## Density and transverse speed of sound of crystals of space group Cmmm that contain tungsten

All values in the table are calculated results: the density and transverse speed of sound of 14 crystals of space group Cmmm that contain tungsten, obtained with PET-OMat-S in UPET 0.3.1.

```
crystal     density (g/cm³)  transverse speed of sound (km/s)
Ti6CoNi2W3            9.493                              2.37
WMoSi2Ge2             9.202                              3.88
TiW2MoSi8             7.419                              4.43
Ta3WO8                9.660                              3.13
ReW2S6O3              4.815                              3.47
W2TeS6O3              4.351                              3.18
ZrHf2WN4             12.570                              2.86
TaW                  17.740                              2.00
ZrW                  12.269                              1.40
NbW2MoSi8             7.768                              4.39
Fe2NiW2              14.011                              2.51
NbW                  13.450                              2.14
TaAl6W                7.017                              3.42
WMoSi4                7.964                              4.47
```

In general, the density goes down as the transverse speed of sound goes up, although not in every case. WMoSi4 and W2TeS6O3 depart from this pattern. The transverse speed of sound is higher for WMoSi4 (4.47 km/s) than for W2TeS6O3 (3.18 km/s), yet the density of WMoSi4, at 7.964 g/cm³, is higher than the 4.351 g/cm³ found for W2TeS6O3. TaW comes out with the highest density in the table, 17.740 g/cm³, while W2TeS6O3 has the lowest, 4.351 g/cm³. On average, the density is 6.275 g/cm³ for the 3 crystals that contain oxygen and 10.809 g/cm³ for the rest.